## Calculated densities of states near the Fermi level of crystals that contain tellurium

For 8 crystals that contain tellurium, the densities of states near the Fermi level were obtained from PBEsol calculations in GPAW 26.7.0 and are collected in the following table. Prior to these calculations, all structures were relaxed at the PBE+D3(BJ) level. The mean atomic mass was obtained from the formula and not from the calculations.

| crystal | structure | mean atomic mass (u) | DOS within 0.2 eV of the Fermi level (states/eV per atom) |
|---|---|---|---|
| PtTeSe | P3m1 | 134 | 0.34 |
| TiTaTeS3 | P3m1 | 75 | 0.79 |
| Nb2TeS3 | P3m1 | 68 | 0.95 |
| TaTe2 | C2/m | 145 | 0.37 |
| TaSnTeS3 | P3m1 | 87 | 0.48 |
| ReTeS | R3m | 115 | 0.74 |
| LaYTe6 | Amm2 | 124 | 0.25 |
| HfTe3 | P2_1/m | 140 | 0.34 |

Among the crystals considered, Nb2TeS3 has the highest density of states near the Fermi level, at 0.95 states/eV per atom, while the lowest density of states near the Fermi level, 0.25 states/eV per atom, is obtained for LaYTe6. A tendency for the mean atomic mass to be lower in crystals whose density of states near the Fermi level is higher can be seen in the table. A deviation is observed for TaTe2 compared with LaYTe6. Its density of states near the Fermi level is higher (0.37 states/eV per atom against 0.25 states/eV per atom), but its mean atomic mass (145 u) is higher than that of LaYTe6 (124 u).